The table lists the minimum direct gaps of 14 crystals that contain phosphorus, calculated with optB86b-vdW in VASP. Before these calculations, all structures were relaxed with PBEsol. The mean atomic mass requires no calculation, since it is fixed by the chemical formula.

```
crystal       structure  minimum direct gap (eV)  mean atomic mass (u)
CdSnP2            I-42d                     0.38                 73.27
Cs4PCl            P-6m2                     0.58                 99.68
InP         zinc blende                     0.61                 72.90
ZnSnP2            I-42d                     0.83                 61.51
AlGa2In3P6         P31m                     1.00                 58.06
BeSnP2            I-42d                     1.07                 47.42
Mg3P2             Pn-3m                     1.22                 26.97
Al2GaInP4           R3m                     1.29                 45.30
MgSnP2            I-42d                     1.31                 51.24
Li9P2N             R-3m                     1.49                 11.53
Ba3BPO3        P6_3/mmc                     1.68                 62.72
Sr3BPO3        P6_3/mmc                     2.31                 44.08
AlP            wurtzite                     2.44                 28.98
Ca3BPO3        P6_3/mmc                     2.58                 26.25
```

A larger minimum direct gap generally goes with a lower mean atomic mass in this set. Ba3BPO3 and BeSnP2 run counter to this trend. The minimum direct gap is 1.68 eV for Ba3BPO3 and 1.07 eV for BeSnP2, whereas the mean atomic mass is 62.72 u and 47.42 u, so that the mean atomic mass of Ba3BPO3 is higher despite its larger minimum direct gap. Another exception is found in AlP relative to Li9P2N: the minimum direct gap is larger for AlP (2.44 eV versus 1.49 eV), whereas the mean atomic mass is higher for AlP (28.98 u versus 11.53 u). Averaged over the 3 crystals that contain boron, the minimum direct gap is 2.19 eV. For the remaining crystals, the mean is 1.11 eV.